Linear thermal expansion coefficient at 300 K, density, density of states near the Fermi level and heat capacity at 300 K of crystals of three elements

Calculated linear thermal expansion coefficient at 300 K, density, density of states near the Fermi level and heat capacity at 300 K of 10 crystals of three elements are given below. Method: PBEsol. Program: VASP.

| crystal | structure | linear thermal expansion at 300 K (×10⁻⁶/K) | density (g/cm³) | DOS within 0.2 eV of the Fermi level (states/eV per atom) | isobaric heat capacity at 300 K (J/(K·mol of atoms)) |
|---|---|---|---|---|---|
| Sc3AlO | Pm-3m | 10.1 | 3.61 | 0.64 | 22.3 |
| Sc3InC | Pm-3m | 8.0 | 4.75 | 0.15 | 22.0 |
| MgAgAs | half-Heusler | 18.3 | 5.78 | 0.11 | 24.7 |
| Al2CuAg | R3m | 18.5 | 6.25 | 0.28 | 24.4 |
| ZrAlNi2 | Heusler | 11.2 | 7.04 | 0.80 | 24.2 |
| RuMoSi | half-Heusler | 5.1 | 7.85 | 0.18 | 22.4 |
| LiIn2Rh | Heusler | 15.1 | 8.49 | 0.37 | 24.1 |
| Al2CuAu | P2/m | 18.2 | 8.75 | 0.31 | 24.5 |
| CaAuBi | half-Heusler | 15.7 | 9.22 | 0.12 | 25.0 |
| LiIn2Pt | Heusler | 16.2 | 10.39 | 0.25 | 24.4 |

Crystals with a higher heat capacity at 300 K mostly have a larger linear thermal expansion coefficient at 300 K as well. CaAuBi and Al2CuAg depart from this. The heat capacity at 300 K of CaAuBi is higher (25.0 J/(K·mol of atoms) against 24.4 J/(K·mol of atoms)), but its linear thermal expansion coefficient at 300 K is smaller (15.7 ×10⁻⁶/K against 18.5 ×10⁻⁶/K).